## Results for crystals of space group Pm: density of states near the Fermi level, volume per atom, density and formation energy

Calculations with PBE in VASP gave the density of states near the Fermi level, volume per atom, density and formation energy of 12 crystals of space group Pm. These values are collected in the table.

| crystal | DOS within 0.2 eV of the Fermi level (states/eV per atom) | volume per atom (Å³) | density (g/cm³) | formation energy (eV/atom) |
|---|---|---|---|---|
| Na2H2IN | 0.1 | 17.627 | 2.97 | −0.26 |
| Ti3VB4 | 0.5 | 10.246 | 4.82 | −0.83 |
| Ti3MoSi3Ge | 0.6 | 15.052 | 5.47 | −0.57 |
| Ni2PdSi4Ge | 0.4 | 15.074 | 5.63 | −0.18 |
| YAuH2O4 | 0.3 | 11.136 | 6.56 | −1.38 |
| InAuH2O4 | 0.3 | 10.492 | 7.47 | −0.76 |
| Al2Cu3Ag3 | 0.3 | 14.886 | 7.92 | −0.07 |
| In2Cu3PdSn2 | 0.3 | 19.356 | 8.19 | −0.03 |
| Ni2PdRuGe4 | 0.4 | 14.831 | 8.61 | −0.31 |
| TaNiIr2Si4 | 0.4 | 14.266 | 10.71 | −0.30 |
| HfTa3Si3Ge | 0.5 | 16.160 | 11.28 | −0.41 |
| Mg2Hg3Pt3 | 0.4 | 19.368 | 13.24 | −0.29 |

Where the volume per atom is larger, the formation energy is mostly higher too. Check Ti3MoSi3Ge and TaNiIr2Si4 for yourself. Ti3MoSi3Ge has the larger volume per atom (15.052 Å³, against 14.266 Å³ for TaNiIr2Si4), yet its formation energy (−0.57 eV/atom) is lower than that of TaNiIr2Si4 (−0.30 eV/atom). Mg2Hg3Pt3 has the largest volume per atom in the table, at 19.368 Å³. Ti3VB4 has the smallest, at 10.246 Å³.